Mean nearest-neighbour distance and energy above the bulk of sheets that contain antimony

The table lists mean nearest-neighbour distance and energy above the bulk for 9 sheets that contain antimony, calculated with LDA in SIESTA 5.4.2.

| crystal | form | mean nearest-neighbour distance (Å) | energy above the bulk (J/m²) |
|---|---|---|---|
| ScSbTeSe2 | 2 layers | 2.780 | 0.637 |
| ScSbTe2Se | single layer | 2.861 | 0.483 |
| SnSb2Te2Se2 | 2 layers | 2.931 | 0.426 |
| GeBiSbTe4 | single layer | 2.977 | 0.412 |
| Sb2TeSe2 | 3 layers | 2.916 | 0.404 |
| InSb3Te6 | 2 layers | 2.982 | 0.401 |
| GeBiSbSe4 | single layer | 2.792 | 0.374 |
| GaSbTeSe2 | 2 layers | 2.760 | 0.367 |
| GeSb2Te2S2 | single layer | 2.781 | 0.364 |

Between energy above the bulk and mean nearest-neighbour distance the table shows no evident link.